**Table: electron affinity, surface energy and ionisation energy for films with (001) faces**

Each row of the table is one of 10 films with (001) faces. The electron affinity, surface energy and ionisation energy are given for each. The calculations used r2SCAN and were run in VASP.

```
crystal         crystal structure    film  electron affinity (eV)  surface energy (J/m²)  ionisation energy (eV)
MgNb2S4(001)                 Pnnm   6.7 Å                     4.0                  1.535                   4.186
LaAs(001)               rock salt  12.4 Å                     3.7                  0.634                   3.822
Na4ZnCdS4(001)               I222   5.4 Å                     2.3                  0.344                   5.069
ScBN2(001)                   C2/m   9.8 Å                     4.6                  0.510                   4.752
SiN2(001)                    Pa-3   6.7 Å                     2.3                  2.531                   6.063
HfO2(001)                    Pnma   6.5 Å                     2.6                  1.111                   7.144
LaNbO4(001)                I4_1/a   5.9 Å                     2.4                  0.771                   7.047
CaMoO4(001)                I4_1/a   8.5 Å                     4.0                  0.559                   7.747
ZnWO4(001)                   P2/c  12.3 Å                     5.0                  1.222                   8.038
PbS(001)                rock salt  18.0 Å                     3.1                  0.220                   4.577
```

Now compare ionisation energy and electron affinity. In this table there is no clear relation between them.